**Gap between filled and empty levels and maximum atomic spin moment of point defects in crystals that contain tin**

I calculated the gap between filled and empty levels and maximum atomic spin moment of 10 point defects in crystals that contain tin with HSE06, using VASP 6.6.1, and collected the results in the following table. For the geometry, structures that had previously been relaxed with r2SCAN were used.

```
crystal   crystal structure                                                defect  gap between filled and empty levels (eV)  max. spin moment of an atom (μB)
CaSnO3                  R-3                                              12.5% Ga                                      0.32                              0.14
Zn2Sn3O8             P6_3mc            Zn vacancy (4-fold site), cell of 25 atoms                                      1.43                              0.53
Si3Sn                  P3m1  Si vacancy (next to 1 Si and 3 Sn), cell of 35 atoms                                      0.00                              0.00
Mg2Sn3O8             P6_3mc                            Li-doped, cell of 26 atoms                                      0.00                              0.11
GeSnO4                 Pnc2                          Ge vacancy, cell of 23 atoms                                      1.91                              0.72
K5SnAs3              P2_1/c            As vacancy (6-fold site), cell of 35 atoms                                      0.50                              0.11
SnS                    Pnma                            Ni-doped, cell of 32 atoms                                      1.19                              1.48
HfSn3S8                R-3m               far pair of P dopants, cell of 48 atoms                                      0.88                              0.36
SnO2                 rutile                                                25% Na                                      0.40                              0.72
Si2GeSn                P3m1  Si vacancy (next to 1 Ge and 3 Sn), cell of 35 atoms                                      0.00                              0.00
```

Crystals with a larger maximum atomic spin moment tended to have a larger gap between filled and empty levels as well. SnO2 with 25% Na and HfSn3S8 (far pair of P dopants) went against this. With 0.72 μB, SnO2 with 25% Na had a larger maximum atomic spin moment than HfSn3S8 (far pair of P dopants), which had 0.36 μB. Even so, the gap between filled and empty levels of SnO2 with 25% Na, 0.40 eV, was smaller than that of HfSn3S8 (far pair of P dopants), 0.88 eV.